Comparison of density of states near the Fermi level and mean nearest-neighbour distance across sheets that contain selenium

The table below lists the density of states near the Fermi level and mean nearest-neighbour distance of 14 sheets that contain selenium, as calculated with PBE in Quantum ESPRESSO 7.5.

| crystal | DOS within 0.2 eV of the Fermi level (states/eV per atom) | mean nearest-neighbour distance (Å) |
|---|---|---|
| ReMoSeS3 | 0.55 | 2.416 |
| ReWSeS3 | 0.53 | 2.420 |
| TiMo2Se3S3 | 0.43 | 2.458 |
| TiWSe2S2 | 0.45 | 2.462 |
| TiSeS | 0.23 | 2.468 |
| Ta2NiSe5 | 0.20 | 2.480 |
| TaNbSe2S2 | 0.70 | 2.514 |
| Ti2WSn2Se10 | 0.40 | 2.577 |
| NbWSe4 | 0.57 | 2.583 |
| TiSnSe4 | 0.22 | 2.613 |
| NaGaSeS | 1.28 | 2.628 |
| TaSbSe4 | 0.17 | 2.635 |
| KGaSeS | 1.39 | 2.781 |
| ZrSnTe2Se2 | 0.27 | 2.788 |

Of the crystals listed, KGaSeS has the highest density of states near the Fermi level (1.39 states/eV per atom), while TaSbSe4 has the lowest density of states near the Fermi level (0.17 states/eV per atom). For the crystals listed here, the density of states near the Fermi level cannot be predicted from the mean nearest-neighbour distance in any clear way. A mean density of states near the Fermi level of 0.69 states/eV per atom is obtained for the 8 crystals that contain sulfur, and one of 0.30 states/eV per atom for the rest.